**Gap between filled and empty levels and defect formation energy for a set of point defects in crystals that contain titanium**

Values of gap between filled and empty levels and defect formation energy for 6 point defects in crystals that contain titanium are given below. They were calculated with ABINIT at the PBE level.

```
crystal	crystal structure	defect	gap between filled and empty levels (eV)	defect formation energy (eV)
ZrHfTi2O8	Pm	Hf-on-Ti antisite (site 1 of 2), cell of 24 atoms	3.45	-1.04
TiSn3Se2S6	Cm	S-on-Se antisite (next to 3 Sn), cell of 24 atoms	0.34	-0.03
TiSiO4	I-4	Li interstitial, cell of 25 atoms	0.02	0.01
TiSnPb2O6	Amm2	Sn-on-Pb antisite, cell of 30 atoms	1.71	0.14
ZrTi2Pb3O9	Pmm2	Pb vacancy (site 2 of 2), cell of 29 atoms	1.01	3.75
ZrTiPb2O6	Amm2	O vacancy (next to 1 Ti and 1 Zr), cell of 29 atoms	0.95	4.71
```

In this table the gap between filled and empty levels and the defect formation energy show no clear relation. Mean gap between filled and empty levels: 1.80 eV for the 3 crystals that contain zirconium, 0.69 eV for the rest. For the Hf-on-Ti antisite in ZrHfTi2O8 the gap between filled and empty levels is 3.45 eV, the largest value here. For the Li interstitial in TiSiO4 it is 0.02 eV, the smallest value.

All defects are neutral, and their energies refer to atoms exchanged with the pure elements.